**Debye temperature, longitudinal speed of sound, lattice parameter a and shear modulus of crystals of space group P4mm that contain carbon from calculation**

We calculated the Debye temperature, longitudinal speed of sound, lattice parameter a and shear modulus of 9 crystals of space group P4mm that contain carbon with MACE-MPA-0 as implemented in MACE, and the table that follows reports the values obtained.

| crystal | elastic Debye temperature (K) | longitudinal speed of sound (km/s) | a (Å) | shear modulus (GPa) |
|---|---|---|---|---|
| Cd2Co3Ni3C2 | 415 | 5.5 | 3.8459 | 68.98 |
| TiVCN | 853 | 9.4 | 2.9732 | 164.00 |
| HfTiCN | 636 | 7.3 | 3.1581 | 174.68 |
| Nb3Mo3C4 | 574 | 7.8 | 3.1382 | 130.62 |
| Mn6ZnHgCN | 431 | 5.3 | 3.9286 | 76.03 |
| TiCr2WC2 | 593 | 7.2 | 3.0217 | 143.54 |
| Ta4CBr | 242 | 3.7 | 3.2037 | 46.13 |
| TiNbCN | 729 | 8.6 | 3.0999 | 152.73 |
| TiMoCN | 684 | 8.3 | 3.0652 | 137.89 |

At the upper end of the lattice parameter a values stands Mn6ZnHgCN with 3.9286 Å, and at the lower end stands TiVCN with 2.9732 Å. On the whole, the Debye temperature is lower where the lattice parameter a is larger, even if not every pair of crystals follows this pattern.

Not all crystals follow the trend, as Mn6ZnHgCN and Ta4CBr show. The lattice parameter a is larger for Mn6ZnHgCN (3.9286 Å versus 3.2037 Å), but the Debye temperature of Mn6ZnHgCN, 431 K, is higher than that of Ta4CBr, 242 K. Averaged over the 5 crystals that contain titanium, the lattice parameter a comes to 3.0636 Å, compared with 3.5291 Å for the others.